Volume per atom and formation energy for crystals of two elements

For 9 crystals of two elements, volume per atom and formation energy were calculated with PET-OMAD-S+D3(BJ), using UPET 0.3.1. The atomic mass column is taken from the chemical formula alone.

```
crystal    structure  mean atomic mass (u)  volume per atom (Å³)  formation energy (eV/atom)
ZnSe     zinc blende                 72.18                  21.7                       -0.60
Bi2Se3          R-3m                130.97                  26.6                       -0.39
SiC7           P-43m                 14.02                   6.7                        0.40
WSe2        P6_3/mmc                113.93                  18.8                       -0.57
Bi2S3           R-3m                102.83                  24.1                       -0.51
HfCl4           P2/c                 64.06                  25.4                       -1.93
Sn3N4         P6_3/m                 58.88                  16.3                        0.13
Bi2Te3          R-3m                160.15                  31.5                       -0.22
AgCl       rock salt                 71.66                  19.3                       -0.43
```

The volume per atom is largest for Bi2Te3, at 31.5 Å³, and smallest for SiC7, at 6.7 Å³. A larger volume per atom is mostly found in crystals whose mean atomic mass is higher. Compare WSe2 and HfCl4: the mean atomic mass is higher for WSe2 (113.93 u, against 64.06 u), but the volume per atom is smaller (18.8 Å³, against 25.4 Å³). Going down the group, the volume per atom increases at every step: Bi2S3 24.1 Å³, Bi2Se3 26.6 Å³, Bi2Te3 31.5 Å³.